## Calculated mean nearest-neighbour distance and minimum direct gap for a set of crystals of two elements

For 9 crystals of two elements, the mean nearest-neighbour distance and minimum direct gap given below were computed with VASP 6.6.1 at the optPBE-vdW level.

| crystal | mean nearest-neighbour distance (Å) | minimum direct gap (eV) |
|---|---|---|
| HgS (P3_221) | 2.42 | 1.44 |
| BeO (P4_2/mnm) | 1.63 | 7.26 |
| HgF (I4/mmm) | 2.20 | 2.26 |
| CO2 (P4_2/mnm) | 1.18 | 6.83 |
| ZnS (P6_3mc) | 2.37 | 1.99 |
| SiGe3 (P-4m2) | 2.45 | 0.28 |
| Te2C (P4_2/mnm) | 1.93 | 1.55 |
| CO (P2_13) | 1.14 | 5.88 |
| HfO2 (Pca2_1) | 2.07 | 4.58 |

The minimum direct gap generally runs counter to the mean nearest-neighbour distance, being smaller in crystals whose mean nearest-neighbour distance is larger. This tendency is not without exceptions. Although BeO has the larger mean nearest-neighbour distance (1.63 Å against 1.14 Å for CO), its minimum direct gap of 7.26 eV is larger than that of CO, 5.88 eV. The mean nearest-neighbour distance ranges from 1.14 Å for CO to 2.45 Å for SiGe3.